Calculated mean nearest-neighbour distance, heat capacity at 300 K, elastic constant C44 and minimum optical phonon frequency of crystals of space group Pm-3m

The table lists the mean nearest-neighbour distance, heat capacity at 300 K, elastic constant C44 and minimum optical phonon frequency of 15 crystals of space group Pm-3m, calculated with PET-OMAD-S in UPET 0.3.1.

```
crystal  mean nearest-neighbour distance (Å)  isobaric heat capacity at 300 K (J/(K·mol of atoms))  C44 (GPa)  min. optical phonon at Γ (cm⁻¹)
InNi3N                                 2.068                                                 22.33       61.4                           126.47
Sc3TlC                                 2.436                                                 22.04       78.8                           117.83
Ti4CN3                                 2.111                                                 17.88      155.4                           267.00
BaB6                                   1.938                                                 13.96      129.5                           242.89
ScRh3B                                 2.202                                                 21.66       73.3                           133.73
YRh3B                                  2.245                                                 22.00       69.6                           122.12
Sc3SnC                                 2.425                                                 21.66       75.0                           148.62
Sr3PbO                                 2.770                                                 24.36       39.9                            70.33
Ti4C3N                                 2.134                                                 17.49      143.2                           274.72
Lu3PbC                                 2.564                                                 23.27       51.5                            84.90
Zr4CN3                                 2.290                                                 19.55      110.0                           197.96
Sc3GaO                                 2.328                                                 22.23       58.9                           150.25
Sc3InC                                 2.438                                                 21.98       77.7                           138.02
LuRh3B                                 2.233                                                 22.25       57.0                            92.85
Ti3AlB                                 2.293                                                 20.70       67.5                           198.02
```

The highest heat capacity at 300 K in the table belongs to Sr3PbO, 24.36 J/(K·mol of atoms), the lowest to BaB6, 13.96 J/(K·mol of atoms). Heat capacity at 300 K and minimum optical phonon frequency tend to move in opposite directions, a higher heat capacity at 300 K mostly paired with a lower minimum optical phonon frequency. Against this tendency, Sc3GaO has a higher heat capacity at 300 K than ScRh3B (22.23 J/(K·mol of atoms) against 21.66 J/(K·mol of atoms)) and yet a higher minimum optical phonon frequency (150.25 cm⁻¹ against 133.73 cm⁻¹). The 3 crystals that contain titanium have a mean heat capacity at 300 K of 18.69 J/(K·mol of atoms), the others one of 21.44 J/(K·mol of atoms).